**Table of lattice parameter a and Debye temperature for crystals with the spinel structure**

The table lists the calculated lattice parameter a and Debye temperature of 10 crystals with the spinel structure, obtained with PBE in GPAW.

| crystal | a (Å) | elastic Debye temperature (K) |
|---|---|---|
| CaY2Se4 | 12.01 | 177.2 |
| Y2MgSe4 | 11.67 | 230.4 |
| In2CdSe4 | 11.54 | 190.2 |
| Y2ZnSe4 | 11.51 | 242.6 |
| CaLu2S4 | 11.35 | 203.5 |
| HgAl2Se4 | 11.00 | 241.6 |
| Al2CdSe4 | 10.95 | 270.4 |
| ZnAl2Se4 | 10.69 | 319.9 |
| Cd2SnO4 | 9.29 | 317.1 |
| Mg2PbO4 | 8.83 | 420.6 |

Crystals with a higher Debye temperature generally have a smaller lattice parameter a. Although the Debye temperature of Y2MgSe4 is higher than that of In2CdSe4 (230.4 K against 190.2 K), its lattice parameter a is larger (11.67 Å against 11.54 Å). Among these crystals the Debye temperature is highest for Mg2PbO4 (420.6 K) and lowest for CaY2Se4 (177.2 K). Crystals that contain selenium, 7 in number, average a Debye temperature of 238.9 K, the others 313.7 K.